Calculations with LDA (VWN), performed in FLEUR MaX-R8.1, yield the maximum atomic spin moment, density of states near the Fermi level and degree of spin polarisation near the Fermi level of the 8 crystals that contain chromium listed below. All calculations use structures relaxed beforehand with PBEsol. The mean atomic mass is determined by the formula alone and requires no calculation.

| crystal | max. spin moment of an atom (μB) | DOS within 0.2 eV of the Fermi level (states/eV per atom) | degree of spin polarisation (%) | mean atomic mass (u) |
|---|---|---|---|---|
| CrB2 (P6/mmm) | 0.34 | 0.88 | 40 | 25 |
| Ta2CrC3 (P-3m1) | 1.41 | 0.50 | 34 | 75 |
| CrGa4 (Immm) | 1.96 | 0.35 | 35 | 66 |
| ZrTiCr2N4 (P2/m) | 2.01 | 0.31 | 41 | 37 |
| HfTiCr2N4 (P2/m) | 2.03 | 0.30 | 46 | 48 |
| CrSb (NiAs type) | 2.39 | 0.64 | 20 | 87 |
| MnCr2Ni2Pt3 (Cmmm) | 2.39 | 1.50 | 22 | 108 |
| Zn2CrAu (P4/mmm) | 2.89 | 0.53 | 34 | 95 |

The mean atomic mass and the maximum atomic spin moment tend to rise together across the table. The tendency does not hold for Ta2CrC3 and ZrTiCr2N4. With a mean atomic mass of 75 u, Ta2CrC3 exceeds ZrTiCr2N4 (37 u), but the maximum atomic spin moment of Ta2CrC3, 1.41 μB, is smaller than that of ZrTiCr2N4, 2.01 μB. With respect to the maximum atomic spin moment, the extremes are Zn2CrAu at 2.89 μB and CrB2 at 0.34 μB.